**Table of density of states near the Fermi level and Fermi velocity for crystals that contain nitrogen**

The table below lists density of states near the Fermi level and Fermi velocity for 11 crystals that contain nitrogen, calculated with LDA in Quantum ESPRESSO 7.5. These calculations start from structures relaxed earlier with PBEsol.

```
crystal	structure	DOS within 0.2 eV of the Fermi level (states/eV per atom)	mean Fermi velocity (×10⁵ m/s)
Zr2CN	P4/mmm	0.25	7.9
HfN	rock salt	0.30	11.0
TaWN2	P-6m2	0.40	5.8
TaMoN2	P-6m2	0.44	4.9
NbCrN2	P4/mmm	0.46	5.9
MoN	NiAs type	0.46	7.0
TaMoCN	P-6m2	0.48	5.0
TaNbCN	P3m1	0.61	3.8
TaRuN2	P-6m2	0.88	2.6
WN	zinc blende	0.92	4.7
CrN	rock salt	0.98	3.0
```

HfN has the highest Fermi velocity here, at 11.0 ×10⁵ m/s, and TaRuN2 the lowest, at 2.6 ×10⁵ m/s. There is a tendency for the density of states near the Fermi level to go down as the Fermi velocity goes up, with some exceptions. MoN and TaWN2 go against this tendency. MoN has the higher Fermi velocity (7.0 ×10⁵ m/s against 5.8 ×10⁵ m/s), yet its density of states near the Fermi level is higher (0.46 states/eV per atom against 0.40 states/eV per atom).